Results for crystals that contain carbon: densities of states near the Fermi level

We calculated the densities of states near the Fermi level of 11 crystals that contain carbon with r2SCAN+SOC in the unnamed code and give the results in the table. These values rest on structures relaxed earlier with PBEsol. The mean atomic mass is not a calculated result. It follows directly from the formula.

| crystal | structure | DOS within 0.2 eV of the Fermi level (states/eV per atom) | mean atomic mass (u) |
|---|---|---|---|
| Si5Ge4C | R3m | 0.06 | 44.3 |
| ZrHf2C3 | P-3m1 | 0.12 | 80.7 |
| Hf3TiC4 | P4/mmm | 0.12 | 78.9 |
| ScTaC2 | R-3m | 0.12 | 62.5 |
| Hf3TaC4 | P4/mmm | 0.17 | 95.6 |
| TiTaC2 | R-3m | 0.27 | 63.2 |
| TaSi3C4 | P3m1 | 0.28 | 39.2 |
| TiTaNbC3 | I4mm | 0.31 | 59.6 |
| WSiC2 | P6_3mc | 0.32 | 59.0 |
| TiWC | Cmmm | 0.46 | 81.2 |
| Ti2Ga6C | Fm-3m | 0.78 | 58.5 |

Sorted by density of states near the Fermi level, the crystals show no clear pattern in their mean atomic masses. Split by whether they contain titanium, the crystals give mean densities of states near the Fermi level of 0.39 states/eV per atom (the 5 that do) and 0.18 states/eV per atom (the rest). The highest density of states near the Fermi level in the set belongs to Ti2Ga6C at 0.78 states/eV per atom, the lowest to Si5Ge4C at 0.06 states/eV per atom.